The table below lists the effective electron mass and minimum direct gap of 13 single layers, all calculated with LDA in VASP. The atomic positions and cell shapes come from an earlier relaxation with PBE+D3(BJ), a different method from the one used for the values themselves.

| crystal | electron mass (mₑ) | minimum direct gap (eV) |
|---|---|---|
| CuTe2Cl | 1.572 | 1.061 |
| MgSn3O4 | 1.237 | 2.505 |
| As2Se3 | 0.942 | 1.581 |
| ZrSnSe3S | 0.550 | 0.905 |
| AlAgCl4 | 0.416 | 3.176 |
| Bi2I3Br3 | 0.406 | 2.581 |
| GaInSeS | 0.190 | 1.200 |
| InSe | 0.169 | 1.610 |
| GaSe | 0.146 | 1.990 |
| As4Se3S3 | 0.138 | 0.919 |
| InBiSe3 | 0.135 | 1.369 |
| GaTlTeSe | 0.127 | 1.244 |
| Bi3SbTe6 | 0.088 | 1.099 |

Of all the crystals in the table, CuTe2Cl has the largest effective electron mass, at 1.572 mₑ, and Bi3SbTe6 has the smallest, at 0.088 mₑ. The minimum direct gap does not appear to follow the effective electron mass in any clear way for this set of crystals. On average, the effective electron mass is 0.300 mₑ for the 8 crystals that contain selenium and 0.744 mₑ for the remaining ones.